# Distance to the site's neighbours, change in volume per atom and substitution energy in chlorine-doped crystals

With PBE+D3(BJ) in VASP 6.6.1, we calculate the distance to the site's neighbours, change in volume per atom and substitution energy of 6 chlorine-doped crystals and list them below.

```
crystal    crystal structure                                                                defect  mean distance to neighbours (Å)  change in volume (%)  substitution energy (eV)
W4SeS7                  P3m1                                            Cl-doped, cell of 48 atoms                            2.526                   0.0                       1.7
Hf2Te3Se                P3m1                                            Cl-doped, cell of 24 atoms                            2.720                  -0.4                      -0.5
ZrW3S8                 P-6m2                                            Cl-doped, cell of 36 atoms                            2.520                  -0.2                       1.4
Al4TeSe2S               P3m1                                            Cl-doped, cell of 32 atoms                            2.621                  -0.2                       0.5
TaNbSe3S                P3m1                                            Cl-doped, cell of 36 atoms                            2.540                   0.0                      -0.8
MoS2                P6_3/mmc  Cl-doped, +1.5% biaxial strain in the (0001) plane, cell of 24 atoms                            2.521                   0.1                       1.2
```

The distance to the site's neighbours and the substitution energy mostly move in opposite directions in this table. Cl-doped W4SeS7 and Cl-doped ZrW3S8 break the tendency. The distance to the site's neighbours is larger for Cl-doped W4SeS7 (2.526 Å, against 2.520 Å), while the substitution energy is higher for Cl-doped W4SeS7 (1.7 eV, against 1.4 eV). The substitution energy ranges from -0.8 eV for Cl-doped TaNbSe3S to 1.7 eV for Cl-doped W4SeS7. These are neutral defects. Their energies use the pure elements as the reservoir for exchanged atoms.